Listed are 9 point defects in crystals that contain mercury with their defect formation energy, maximum shift of a host atom and outward shift of the neighbours, each calculated with PET-OMat-S+D3(BJ) in UPET 0.3.1.

\begin{tabular}{lrrrrr}
\hline
crystal & crystal structure & defect & defect formation energy (eV) & max. shift of a host atom (Å) & mean outward shift of neighbours (Å) \\
\hline
MgHgI4 & P2\_1/m & I vacancy (site 3 of 4), cell of 23 atoms & 2.21 & 2.12 & 1.56 \\
ZnHg2SeS2 & P3m1 & Hg-on-Zn antisite, cell of 24 atoms & 0.97 & 0.22 & 0.17 \\
LiHgP & R3m & Li vacancy, +3\% biaxial strain in the (111) plane, cell of 23 atoms & 1.77 & 0.10 & 0.03 \\
Cd3HgTe4 & Pm & Hg-on-Cd antisite (site 2 of 3), cell of 32 atoms & 0.55 & 0.01 & 0.01 \\
Zn3CdHgS5 & R3m & Zn vacancy (site 2 of 3), cell of 29 atoms & 3.75 & 0.12 & -0.03 \\
GaCuHg2Se4 & I-42m & Cu-on-Ga antisite, cell of 32 atoms & 1.52 & 0.09 & -0.06 \\
ZnHgS2 & Cm & S vacancy (next to 3 Hg and 1 Zn), +0.5\% biaxial strain in the (10-10) plane, cell of 31 atoms & 0.89 & 0.64 & -0.33 \\
CdHg3Te4 & P-43m & Cd vacancy, cell of 31 atoms & 1.64 & 0.40 & -0.40 \\
HgZnTe2 & R3m & Te vacancy (next to 3 Hg and 1 Zn), +2.4\% biaxial strain in the (0001) plane, cell of 27 atoms & 1.67 & 0.85 & -0.49 \\
\hline
\end{tabular}

Across these crystals, the defect formation energy gives no clear indication of the outward shift of the neighbours. The mean outward shift of the neighbours is -0.29 Å for the 3 crystals that contain tellurium and 0.22 Å for all others.

The defects carry no charge, and their energies assume exchange of atoms with the pure elements.